Crystals of space group R-3c: density, maximum zone-centre phonon frequency without LO shift and minimum optical phonon frequency

We ran SevenNet-0+D3(BJ) calculations in SevenNet 0.13.0 for 9 crystals of space group R-3c. The table shows the resulting density, maximum zone-centre phonon frequency without LO shift and minimum optical phonon frequency.

| crystal | density (g/cm³) | max. phonon at Γ, no LO shift (cm⁻¹) | min. optical phonon at Γ (cm⁻¹) |
|---|---|---|---|
| Rh2O3 | 7.781 | 517 | 115 |
| LiBiO3 | 7.107 | 600 | −182 |
| LuScO3 | 6.805 | 628 | −268 |
| LuYO3 | 7.489 | 646 | −202 |
| LaLuO3 | 8.271 | 650 | −114 |
| Al2O3 | 3.939 | 737 | 285 |
| YAlO3 | 5.342 | 758 | −50 |
| CdSe3C | 5.203 | 778 | −55 |
| CdCS3 | 3.707 | 825 | −55 |

In most cases, the crystal with the higher density has the lower maximum zone-centre phonon frequency without LO shift. Compare LaLuO3 and LiBiO3. LaLuO3 has a higher density (8.271 g/cm³, against 7.107 g/cm³ for LiBiO3), but a higher maximum zone-centre phonon frequency without LO shift (650 cm⁻¹, against 600 cm⁻¹). For the 3 crystals that contain lutetium, the density averages 7.522 g/cm³. The remaining crystals average 5.513 g/cm³.

In the table, a negative frequency stands for an imaginary one. An imaginary frequency means that the structure is not stable in this form.